For 11 point defects in crystals that contain nickel, we calculated distance to the site's neighbours and change in volume per atom with MACE-MPA-0 in MACE. The results are in the table.

```
crystal	crystal structure	defect	mean distance to neighbours (Å)	change in volume (%)
NiRuSi2	Pmn2_1	25% Al	2.5307	2.19
ZrNi5	F-43m	5% Ag	2.8608	1.79
Ni	fcc	6.25% Mn	2.5144	1.11
Al6Ni3PtRu2	P4/mmm	8.33% Ge	2.7938	0.64
Al7Ni	I4/mmm	7.14% Ga	2.8697	0.58
NiPdSi2	P2_1/m	6.25% Ga	2.5480	0.54
Ni3Pt2Ru	C2/m	16.7% Cu	2.6723	0.53
Al3NiRu2	Cmmm	12.5% Au, +0.75% biaxial strain in the (001) plane	2.7892	0.34
Fe2Ni5	Immm	10% Co	2.5034	0.14
MnNi2Sn	Heusler	12.5% In	2.6508	0.02
ScZrNi3Ru3	P-4m2	8.33% Fe	2.7351	-0.54
```

Of all crystals here, NiRuSi2 with 25% Al has the largest change in volume per atom (2.19 %) and ScZrNi3Ru3 with 8.33% Fe the smallest change in volume per atom (-0.54 %). The distance to the site's neighbours and the change in volume per atom show no clear relation in this table. With 2.8608 Å and 2.8697 Å, ZrNi5 with 5% Ag and Al7Ni with 7.14% Ga are nearly equal in distance to the site's neighbours. Their change in volume per atom is not: 1.79 % versus 0.58 %.